Below are density, longitudinal speed of sound and elastic constant C11 for 13 crystals of four elements. The values were computed with PET-OMat-S, using UPET 0.3.1.

| crystal | structure | density (g/cm³) | longitudinal speed of sound (km/s) | C11 (GPa) |
|---|---|---|---|---|
| K2CuPbBr6 | Fm-3m | 4.1 | 2.820 | 34.54 |
| CdPb2Te2Se | P-3m1 | 7.6 | 2.849 | 60.83 |
| FeRuSb2O6 | R3 | 6.2 | 3.341 | 118.17 |
| LaZn2GaAs | P4/nmm | 6.7 | 3.800 | 98.31 |
| Hf4PtSnC4 | P3m1 | 10.1 | 4.046 | 166.65 |
| MgCd3SeS3 | P3m1 | 4.2 | 4.169 | 74.60 |
| AlSnAsSe | P4/mmm | 5.4 | 4.533 | 110.04 |
| ZnFeCuMo | P4mm | 8.7 | 5.171 | 259.54 |
| TiTaCrN3 | P-3m1 | 9.2 | 6.606 | 415.25 |
| Al4CoNiRu2 | R-3m | 7.0 | 6.850 | 334.29 |
| VNi2RuSi8 | P4/mmm | 4.8 | 6.934 | 233.04 |
| TaNbVC3 | P3m1 | 9.4 | 7.527 | 522.58 |
| ZnBeGe2N4 | I-4 | 5.4 | 7.736 | 270.96 |

TaNbVC3 has the highest elastic constant C11 in the table (522.58 GPa), K2CuPbBr6 the lowest (34.54 GPa). In most cases, the higher the elastic constant C11, the higher the longitudinal speed of sound. One exception: FeRuSb2O6, with elastic constant C11 118.17 GPa, has a longitudinal speed of sound of 3.341 km/s, while MgCd3SeS3, with elastic constant C11 74.60 GPa, has 4.169 km/s. So FeRuSb2O6 has the higher elastic constant C11 but its longitudinal speed of sound is lower. The same departure occurs for Hf4PtSnC4 relative to AlSnAsSe: with elastic constant C11 at 166.65 GPa against 110.04 GPa, the longitudinal speed of sound of Hf4PtSnC4 is lower, at 4.046 km/s against 4.533 km/s. The mean elastic constant C11 is 81.82 GPa among the 3 crystals that contain selenium and 245.33 GPa among the others.